Table of formation energy, density and volume per atom for crystals that contain antimony

The following table gives calculated values for 14 crystals that contain antimony: the formation energy, density and volume per atom, obtained with PBE+D3(BJ) in VASP.

```
crystal      structure  formation energy (eV/atom)  density (g/cm³)  volume per atom (Å³)
Zn2BiSbN4        I-4m2                      0.4953             8.69                 12.36
BiSbAsN            R3m                      0.3887             8.19                 21.26
InSb            P4/nmm                      0.0158             7.12                 27.58
Bi2Sb2Te3S3       C2/m                     −0.2567             6.55                 28.90
CuSbTe2           Pnma                     −0.0164             6.54                 27.95
Sb4Te5Se          C2/m                     −0.1537             6.53                 30.60
GaSb3Te5Se          Pm                     −0.1637             6.51                 29.37
InSb3Te4Se2         Cm                     −0.1906             6.46                 29.53
ScSb3Te6           R3m                     −0.3859             6.34                 30.78
Bi3SbS4Br4          Pm                     −0.7058             6.21                 26.65
VSbAs2F2         P-6m2                     −0.7459             6.02                 16.57
Sb4TeSe3S2          Pm                     −0.2713             5.77                 26.35
BiSbI4Cl4         Pmmm                     −0.6552             4.93                 33.04
AlB7Sb2N6           Pm                     −0.4797             3.42                 13.06
```

There is a general trend in the table. When the formation energy is higher, the density is in most cases higher as well. An exception can be seen in AlB7Sb2N6 and VSbAs2F2. With a formation energy of −0.4797 eV/atom against −0.7459 eV/atom, AlB7Sb2N6 has the higher formation energy, and still its density is lower: 3.42 g/cm³ against 6.02 g/cm³ for VSbAs2F2. Of the crystals in the table, Zn2BiSbN4 has the highest formation energy (0.4953 eV/atom) and VSbAs2F2 has the lowest formation energy (−0.7459 eV/atom). If we take only the 3 crystals that contain nitrogen, the mean formation energy is 0.1348 eV/atom. The crystals outside this group give a mean of −0.3209 eV/atom.